# Crystals of space group P4/mmm that contain boron: lattice parameter a, formation energy and density

This table covers 10 crystals of space group P4/mmm that contain boron. The columns give lattice parameter a, formation energy and density, calculated with PBEsol in Quantum ESPRESSO 7.5. The column for mean atomic mass is not a result of the calculations. It is taken from the formula.

| crystal | a (Å) | formation energy (eV/atom) | density (g/cm³) | mean atomic mass (u) |
|---|---|---|---|---|
| Mg3BN3 | 3.084 | -0.90 | 2.8 | 18 |
| BaSiB12 | 4.185 | 0.03 | 3.4 | 21 |
| LaSiB12 | 4.122 | -0.03 | 3.5 | 21 |
| Sc2BN3 | 3.082 | -0.84 | 3.9 | 24 |
| Ca3BN3 | 3.519 | -1.19 | 2.9 | 25 |
| GaInB2N4 | 2.968 | 0.79 | 6.0 | 33 |
| Cd3BN3 | 3.306 | 0.16 | 7.0 | 56 |
| HfVB2 | 3.215 | -0.30 | 8.9 | 63 |
| GaInB2As4 | 3.653 | 0.74 | 6.2 | 63 |
| ZrHfB2 | 3.414 | -0.41 | 8.6 | 73 |

BaSiB12 has the largest lattice parameter a in the table, 4.185 Å. The smallest lattice parameter a belongs to GaInB2N4, with 2.968 Å. In this table, the lattice parameter a does not follow the density in any clear way. For the 5 crystals that contain nitrogen, the lattice parameter a averages 3.192 Å. For the remaining crystals it averages 3.718 Å.